# Bromine-doped crystals: calculated distance to the site's neighbours, substitution energy and change in volume per atom

This memo covers 15 bromine-doped crystals. Their distance to the site's neighbours, substitution energy and change in volume per atom come from SevenNet-l3i5 calculations run in SevenNet and are given in the table that follows.

```
crystal     crystal structure                      defect  mean distance to neighbours (Å)  substitution energy (eV)  change in volume (%)
PbTe                rock salt  Br-doped, cell of 32 atoms                            3.351                     -0.66                 0.439
ZnCd5Te5Se               P3m1  Br-doped, cell of 36 atoms                            3.009                     -0.47                 0.134
InAuTe2                   R3m  Br-doped, cell of 28 atoms                            3.273                     -0.09                 2.789
CuI               zinc blende  Br-doped, cell of 32 atoms                            2.568                     -0.08                -0.801
Cu2HgSiTe4              I-42m  Br-doped, cell of 32 atoms                            3.018                     -0.01                 1.067
Ge4Te3Se                   Pm  Br-doped, cell of 32 atoms                            2.872                      0.06                 0.697
CsCl                CsCl type  Br-doped, cell of 32 atoms                            3.709                      0.26                 0.890
Na3Ag2Cl5                R-3m  Br-doped, cell of 30 atoms                            2.939                      0.44                 1.197
PtBiTe                  P2_13  Br-doped, cell of 24 atoms                            2.894                      0.52                -0.515
MgZnO2                   P3m1  Br-doped, cell of 36 atoms                            2.512                      2.40                 4.194
CdO                 rock salt  Br-doped, cell of 32 atoms                            2.646                      2.76                 4.447
LiTaO3                   Cmcm  Br-doped, cell of 30 atoms                            2.723                      3.07                 5.418
GaN               zinc blende  Br-doped, cell of 32 atoms                            2.422                      3.20                 5.661
IrO2                 P4_2/mnm  Br-doped, cell of 24 atoms                            2.291                      3.70                 4.360
SiGeN2O                    Cc  Br-doped, cell of 30 atoms                            2.406                      3.95                 4.094
```

The largest distance to the site's neighbours in the table belongs to Br-doped CsCl, and the smallest distance to the site's neighbours belongs to Br-doped IrO2. In most rows, a higher substitution energy is paired with a smaller distance to the site's neighbours. Treat this as a tendency, not a rule. When Br-doped CsCl and Br-doped ZnCd5Te5Se are compared, the tendency is reversed: Br-doped CsCl has the higher substitution energy, 0.26 eV against -0.47 eV, yet its distance to the site's neighbours is larger, 3.709 Å against 3.009 Å. Br-doped Na3Ag2Cl5 and Br-doped CuI form a further exception. Br-doped Na3Ag2Cl5 has 0.44 eV for its substitution energy and Br-doped CuI has -0.08 eV, so the substitution energy of Br-doped Na3Ag2Cl5 is higher. Even so, Br-doped Na3Ag2Cl5 has a distance to the site's neighbours of 2.939 Å, which is larger than the 2.568 Å of Br-doped CuI. Averaged over the 5 crystals that contain oxygen, the distance to the site's neighbours is 2.516 Å, compared with 3.006 Å for the remaining crystals.

We consider neutral defects only, and the energies assume atoms are exchanged with the pure elements.